Listed: minimum direct gap and electron affinity of 12 films that contain magnesium, computed with PBE in the unnamed code.

| crystal | crystal structure | film | minimum direct gap (eV) | electron affinity (eV) |
|---|---|---|---|---|
| Mg4SiGe(101) | P4/mmm | 14.5 Å | 0.429 | 2.93 |
| CaMgGe(110) | half-Heusler | 14.4 Å | 0.707 | 2.99 |
| Mg3Zn4Cd2O9(010) | – | 15 Å, Cd at the surface | 0.948 | 4.40 |
| MgZn3Cd2O6(10-10) | – | 10 Å, Cd at the surface | 1.125 | 4.65 |
| Mg2ZnCdO4(010) | Cm | 6.7 Å | 1.769 | 3.97 |
| MgAlInO4(11-20) | R3m | 6.6 Å | 1.881 | 4.03 |
| MgTe(10-10) | – | 7 Å, Te at the surface | 1.898 | 4.10 |
| Mg3Zn2O5(010) | Immm | 4.3 Å | 2.270 | 2.94 |
| MgZnSe2(11-20) | P3m1 | 6.2 Å | 2.455 | 3.51 |
| Mg5TeSe3S(100) | Imm2 | 4.3 Å | 2.490 | 3.19 |
| SrMgO2(001) | Pnma | 5.7 Å | 3.015 | 2.31 |
| Mg2As2O7(110) | C2/m | 10.4 Å | 3.332 | 4.32 |

Of all entries, MgZn3Cd2O6(10-10) has the largest electron affinity (4.65 eV) and SrMgO2(001) the smallest (2.31 eV). Knowing the electron affinity of a crystal here says little about its minimum direct gap. A mean electron affinity of 4.34 eV is found for the 3 crystals that contain cadmium, against 3.37 eV for the rest.